### Calculated density, formation energy and lattice parameter a across crystals of space group Im-3m that contain copper

The table below collects the calculated density, formation energy and lattice parameter a of 8 crystals of space group Im-3m that contain copper, obtained with MACE-MPA-0 in MACE. As for the mean atomic mass, it follows from the formula and involves no calculation.

| crystal | density (g/cm³) | formation energy (eV/atom) | a (Å) | mean atomic mass (u) |
|---|---|---|---|---|
| NiCu7 | 8.773 | 0.0396 | 5.755 | 63 |
| Ca3Cu8 | 5.480 | −0.1187 | 9.133 | 57 |
| Ti3AlCu4 | 6.188 | −0.0819 | 6.109 | 53 |
| V7Cu | 6.671 | 0.0443 | 5.936 | 53 |
| Sc4AlCu3 | 4.669 | −0.3085 | 6.563 | 50 |
| Al4NiCu3 | 5.810 | −0.2943 | 5.889 | 45 |
| Al4Ni3Cu | 5.895 | −0.5530 | 5.807 | 43 |
| Sc4Al3Cu | 3.558 | −0.3982 | 6.715 | 41 |

The lattice parameter a ranges from 5.755 Å for NiCu7 to 9.133 Å for Ca3Cu8. Crystals with a larger lattice parameter a mostly have a lower density. One exception is Ti3AlCu4: its lattice parameter a is larger than that of Al4NiCu3 (6.109 Å against 5.889 Å), yet its density, 6.188 g/cm³, is higher than that of Al4NiCu3, 5.810 g/cm³.